The values in the table are computed ones: the gap between filled and empty levels and change in volume per atom of 8 sulfur-doped crystals that contain oxygen, from r2SCAN runs in the unnamed plane-wave code.

<table>
<tr><th>crystal</th><th>crystal structure</th><th>defect</th><th>gap between filled and empty levels (eV)</th><th>change in volume (%)</th></tr>
<tr><td>YCuO2</td><td>R-3m</td><td>S-doped, cell of 52 atoms</td><td>2.90</td><td>1.63</td></tr>
<tr><td>In2Si2O7</td><td>C2/m</td><td>S-doped, cell of 44 atoms</td><td>2.77</td><td>2.51</td></tr>
<tr><td>Ta2VO6</td><td>P4_2/mnm</td><td>S-doped, cell of 36 atoms</td><td>0.35</td><td>2.83</td></tr>
<tr><td>Mg2BiAsO6</td><td>Cmcm</td><td>S-doped, cell of 40 atoms</td><td>3.29</td><td>3.44</td></tr>
<tr><td>LiTaO3</td><td>R3c</td><td>S-doped, cell of 40 atoms</td><td>2.82</td><td>3.64</td></tr>
<tr><td>LaVO4</td><td>P2_1/c</td><td>S-doped, cell of 24 atoms</td><td>3.06</td><td>3.95</td></tr>
<tr><td>MgSiO3</td><td>Pnma</td><td>S-doped, cell of 40 atoms</td><td>5.08</td><td>4.51</td></tr>
<tr><td>ZnAl2O4</td><td>spinel</td><td>S-doped, cell of 28 atoms</td><td>3.59</td><td>4.67</td></tr>
</table>

- A larger gap between filled and empty levels is usually found in the crystals with a larger change in volume per atom, although not in every case.
- Compare S-doped Ta2VO6 with S-doped YCuO2. Although S-doped Ta2VO6 has a larger change in volume per atom (2.83 % versus 1.63 %), its gap between filled and empty levels is smaller (0.35 eV versus 2.90 eV).
- In the change in volume per atom column the two ends are S-doped ZnAl2O4 and S-doped YCuO2: S-doped ZnAl2O4 has the largest change in volume per atom with 4.67 %, and S-doped YCuO2 the smallest change in volume per atom with 1.63 %.